Computed effective hole mass and band gap of crystals of three elements

We calculated the effective hole mass and band gap of 20 crystals of three elements with PBEsol+D3(BJ) in SIESTA, and the table collects the results. The structures used here had first been relaxed with PBEsol. The mean atomic mass is not a result of the calculations. It follows from the formula. Calculations with PBEsol+D3(BJ) tend to give band gaps below experiment.

```
crystal             mean atomic mass (u)  hole mass (mₑ)  band gap (eV)
Li3Ag2F5 (Immm)                     33.2           2.268           0.84
MgZn5O6 (R3)                        37.3           0.604           1.23
SiCO4 (P2)                          17.3           3.944           6.47
La4S3O3 (P2/m)                      70.0           0.579           1.08
SrLi4N2 (I4_1/amd)                  20.5           4.180           0.99
MgAl2C2 (P-3m1)                     20.5           0.600           1.63
SrMgF4 (P4/mmm)                     31.3           1.971           5.67
Ga2BP3 (Imm2)                       40.5           0.245           0.69
Al3AsP2 (Cm)                        36.3           0.369           1.65
GaAgTe2 (I-42d)                    108.2           0.098           0.38
Al2GaAs3 (Cc)                       58.1           0.188           1.43
Cd4HgS5 (P3m1)                      81.1           0.318           0.73
NaGaTe2 (I-42d)                     87.0           0.365           1.49
GaAlAs2 (P-4m2)                     61.6           0.164           1.10
Ga3AsP2 (Cm)                        57.7           0.200           1.05
GaB2Sb3 (Cc)                        76.1           0.179           0.43
MgZn6O7 (R3m)                       37.8           0.558           0.99
GaCuTe2 (I-42d)                     97.1           0.117           0.47
Si2As2O (Cmc2_1)                    44.4           0.623           1.06
AlBAs2 (P-4m2)                      46.9           0.224           0.68
```

Crystals with a higher mean atomic mass mostly have a smaller effective hole mass. La4S3O3 and Ga2BP3 go against this tendency: La4S3O3 has the higher mean atomic mass (70.0 u against 40.5 u), yet its effective hole mass, 0.579 mₑ, is larger than that of Ga2BP3, 0.245 mₑ. Another exception is NaGaTe2 compared with Al2GaAs3. Although NaGaTe2 has the higher mean atomic mass, 87.0 u against 58.1 u for Al2GaAs3, it has a larger effective hole mass: 0.365 mₑ against 0.188 mₑ. The largest effective hole mass belongs to SrLi4N2, at 4.180 mₑ. The smallest belongs to GaAgTe2, at 0.098 mₑ. The 8 crystals that contain gallium have a mean effective hole mass of 0.195 mₑ, the others one of 1.353 mₑ.